Calculation record: formation energy and effective hole mass of crystals of four elements

For 11 crystals of four elements, the formation energy and effective hole mass were calculated with MS2, using GPAW 26.7.0, and are listed below.

```
crystal	formation energy (eV/atom)	hole mass (mₑ)
B4Sb2AsP (I-42m)	0.09	0.259
AlGaAg2Te4 (I-4)	-0.30	0.228
Al4Sb2AsP (I-42m)	-0.41	0.268
AlGaCdTe4 (I-4)	-0.42	0.319
ZrMnIrGe (F-43m)	-0.51	0.345
Al2GaAsP2 (Imm2)	-0.61	0.311
TiMnIrGe (F-43m)	-0.65	0.375
AlGaAg2S4 (I-4)	-0.65	0.795
ScAl2InN4 (P4mm)	-0.98	0.529
Li2YScS4 (C2/m)	-2.00	0.839
Y2ScAlO6 (P-6m2)	-3.49	1.430
```

Of all entries, B4Sb2AsP has the highest formation energy (0.09 eV/atom) and Y2ScAlO6 the lowest formation energy (-3.49 eV/atom). As a tendency, the crystals with the larger effective hole masses have the lower formation energies. The tendency does not hold for B4Sb2AsP compared with AlGaAg2Te4. Although the effective hole mass of B4Sb2AsP is larger, at 0.259 mₑ against 0.228 mₑ, its formation energy of 0.09 eV/atom is higher than the -0.30 eV/atom of AlGaAg2Te4. A mean formation energy of -2.16 eV/atom is found for the 3 crystals that contain scandium, compared with -0.43 eV/atom for the rest.